We begin with a table of 7 point defects in crystals that contain oxygen and their maximum gap near the Fermi level and maximum atomic spin moment. The values come from calculations with WC, carried out in SIESTA. The crystal structures were relaxed beforehand with PBE, a different method from the one used for these values.

```
crystal    crystal structure                                             defect  max. gap near the Fermi level (eV)  max. spin moment of an atom (μB)
CaMn2O4                 Fddd                         Ni-doped, cell of 28 atoms                                 0.5                              3.56
SiO2                      P1                         Ga-doped, cell of 24 atoms                                 5.4                              0.25
HfTiO4                 I-4m2                         Bi-doped, cell of 30 atoms                                 1.3                              0.16
Sr2LaFeO6                R-3                          K-doped, cell of 30 atoms                                 0.6                              2.43
YTaO4                   P2/c                         Cl-doped, cell of 24 atoms                                 3.4                              0.49
Ti2CoNiO6                 R3                         Fe-doped, cell of 40 atoms                                 0.6                              3.82
MgZnO2                  P3m1  8.33% N, +2.4% biaxial strain in the (0001) plane                                 1.2                              0.62
```

The maximum atomic spin moment ranges from 0.16 μB for Bi-doped HfTiO4 to 3.82 μB for Fe-doped Ti2CoNiO6. The maximum gap near the Fermi level and the maximum atomic spin moment tend to move in opposite directions: where the maximum gap near the Fermi level is larger, the maximum atomic spin moment is mostly smaller. We should not read too much into this tendency. For Ga-doped SiO2 the maximum gap near the Fermi level is 5.4 eV and for Bi-doped HfTiO4 it is 1.3 eV, so Ga-doped SiO2 has the larger maximum gap near the Fermi level. Its maximum atomic spin moment, however, is larger, at 0.25 μB against 0.16 μB.